Computed density and volume per atom across crystals that contain oxygen

This table collects 9 crystals that contain oxygen. Their density and volume per atom were calculated with UPET at the PET-OMat-S level. The mean atomic mass is not a calculated result. It follows directly from the formula.

| crystal | structure | density (g/cm³) | volume per atom (Å³) | mean atomic mass (u) |
|---|---|---|---|---|
| FeBiAsO | P4/nmm | 8.83 | 16.73 | 88.94 |
| Gd2Ti2O7 | Fd-3m | 6.43 | 12.26 | 47.48 |
| Li3AlNi3O8 | R-3m | 4.25 | 9.16 | 23.46 |
| TaAlO4 | Pnc2 | 7.24 | 10.39 | 45.32 |
| TiNi4GeO8 | F-43m | 5.48 | 10.46 | 34.52 |
| MgV2GeO8 | Amm2 | 3.81 | 11.87 | 27.23 |
| SrCaHfBiO6 | F-43m | 6.63 | 15.31 | 61.12 |
| Al2SiGeO7 | Cm | 3.73 | 10.79 | 24.24 |
| Hf2TiMoO8 | P-4m2 | 8.12 | 10.72 | 52.40 |

At the upper end of the density range is FeBiAsO, with 8.83 g/cm³. At the lower end is Al2SiGeO7, with 3.73 g/cm³. On the whole, density and mean atomic mass rise together here: a higher density usually comes with a higher mean atomic mass. One exception is Li3AlNi3O8. Its density is higher than that of MgV2GeO8 (4.25 g/cm³ against 3.81 g/cm³), yet its mean atomic mass is lower (23.46 u against 27.23 u). Why is MgV2GeO8 less dense than Li3AlNi3O8 despite its heavier atoms? Each atom occupies more space (11.87 Å³ against 9.16 Å³), and that outweighs the extra mass. Of the crystals in the table, 3 contain germanium. Their mean density is 4.34 g/cm³, while the rest average 6.92 g/cm³.